The calculations used HSE06 as implemented in the unnamed plane-wave code. They were carried out for 10 films with (010) faces. The table gives the resulting ionisation energy, band gap and electron affinity. The crystal structures had been relaxed with r2SCAN before these calculations.

| crystal | crystal structure | film | ionisation energy (eV) | band gap (eV) | electron affinity (eV) |
|---|---|---|---|---|---|
| LiCoF4(010) | P2_1/c | 4.8 Å | 10.3 | 4.1 | 6.19 |
| Nb2Cu3O8(010) | P-1 | 4.8 Å | 9.4 | 3.3 | 6.07 |
| NbVO5(010) | Cm | 5.5 Å | 7.6 | 3.3 | 4.34 |
| In3BiS6(010) | P2_1/m | 5.8 Å | 6.1 | 1.5 | 4.60 |
| ZnHg2Te3(010) | Imm2 | 20.0 Å | 5.4 | 1.1 | 4.29 |
| Cu2GeS3(010) | Imm2 | 11.0 Å | 5.3 | 0.8 | 4.54 |
| La3LuO6(010) | Cm | 7.7 Å | 4.9 | 3.9 | 1.04 |
| Ba3IrO6(010) | C2/m | 12.0 Å | 4.8 | 1.7 | 3.14 |
| FeAsSe(010) | P2_1/c | 14.5 Å | 4.8 | 0.4 | 4.41 |
| Sc2InN3(010) | Immm | 6.9 Å | 4.5 | 2.3 | 2.17 |

- Sorted by electron affinity, the table starts with La3LuO6(010) at 1.04 eV. It ends with LiCoF4(010) at 6.19 eV.
- Crystals with a larger electron affinity mostly have a higher ionisation energy as well.
- An exception appears with Cu2GeS3(010) and NbVO5(010). With 4.54 eV, Cu2GeS3(010) has the larger electron affinity, while NbVO5(010) has 4.34 eV. The ionisation energy of Cu2GeS3(010), 5.3 eV, is lower than the 7.6 eV of NbVO5(010).
- The electron affinity is almost equal for NbVO5(010) and FeAsSe(010), at 4.34 eV and 4.41 eV. The ionisation energy is not. It is 7.6 eV for NbVO5(010) and 4.8 eV for FeAsSe(010).